### Ionisation energy, band gap and electron affinity for a set of sheets that contain tin

Here we look at 12 sheets that contain tin. For each one, the ionisation energy, band gap and electron affinity were calculated with PBE, using GPAW. Before these calculations, the crystal structures were relaxed with a different method, PBEsol.

<table>
<tr><th>crystal</th><th>ionisation energy (eV)</th><th>band gap (eV)</th><th>electron affinity (eV)</th></tr>
<tr><td>SnS</td><td>4.41</td><td>1.3</td><td>3.08</td></tr>
<tr><td>ZrSn2Se6</td><td>5.85</td><td>0.4</td><td>5.50</td></tr>
<tr><td>GeSnSe2S2</td><td>6.02</td><td>0.5</td><td>5.56</td></tr>
<tr><td>HfSn3Se2S6</td><td>6.37</td><td>0.6</td><td>5.76</td></tr>
<tr><td>GeSn3O4</td><td>5.27</td><td>2.4</td><td>2.83</td></tr>
<tr><td>ZrHfSn2S8</td><td>6.49</td><td>0.2</td><td>6.26</td></tr>
<tr><td>SnSO4</td><td>7.66</td><td>4.4</td><td>3.26</td></tr>
<tr><td>SnPbO2</td><td>4.68</td><td>2.5</td><td>2.15</td></tr>
<tr><td>ZrPtSn2Se4S4</td><td>5.86</td><td>0.6</td><td>5.23</td></tr>
<tr><td>SnSeO4</td><td>7.55</td><td>3.5</td><td>4.08</td></tr>
<tr><td>ZrSnN2Cl2</td><td>7.01</td><td>1.4</td><td>5.59</td></tr>
<tr><td>ZrPtSn2S8</td><td>6.42</td><td>1.1</td><td>5.34</td></tr>
</table>

The electron affinity ranges from 2.15 eV for SnPbO2 up to 6.26 eV for ZrHfSn2S8. As a rule, crystals with a larger band gap have a smaller electron affinity, though there are exceptions. Not every pair follows this. The electron affinity of ZrSnN2Cl2 (5.59 eV) is larger than that of ZrPtSn2Se4S4 (5.23 eV), even though ZrSnN2Cl2 has a larger band gap, 1.4 eV against 0.6 eV. Averaged over the 4 crystals that contain oxygen, the electron affinity is 3.08 eV, compared with 5.29 eV for the remaining crystals.